### Crystals of space group Fm-3m compared by minimum direct gaps

We calculate the minimum direct gaps of 9 crystals of space group Fm-3m with PBE0@PBE, using GPAW 26.7.0, and collect the results in the table below. The structures come from a prior relaxation with LDA. Unlike the other columns, the mean atomic mass comes directly from the formula rather than from the calculations.

```
crystal    mean atomic mass (u)  minimum direct gap (eV)
Tl2TeCl6                   83.2                    4.003
Cs2YAgF6                   57.7                    6.457
Cs2RbYF6                   55.4                    9.554
Cs2KYF6                    50.8                   10.087
Cs2NaYF6                   49.2                   10.598
Cs2LiYF6                   47.6                   10.951
TaAlGe2O6                  44.9                    3.821
Li6CdCl8                   29.2                    6.440
Li6MgCl8                   23.3                    8.563
```

Cs2LiYF6 has the largest minimum direct gap in the table (10.951 eV), and TaAlGe2O6 has the smallest minimum direct gap (3.821 eV). Across the table, the mean atomic mass does not follow the minimum direct gap in any clear way. The 5 crystals that contain fluorine have a mean minimum direct gap of 9.529 eV, and the others one of 5.707 eV. The mean atomic mass separates Cs2YAgF6 (57.7 u) clearly from Li6CdCl8 (29.2 u), even though their values of minimum direct gap are nearly equal at 6.457 eV and 6.440 eV.

Whether each of these crystals can actually be made lies outside what these calculations show, and some exist only on paper.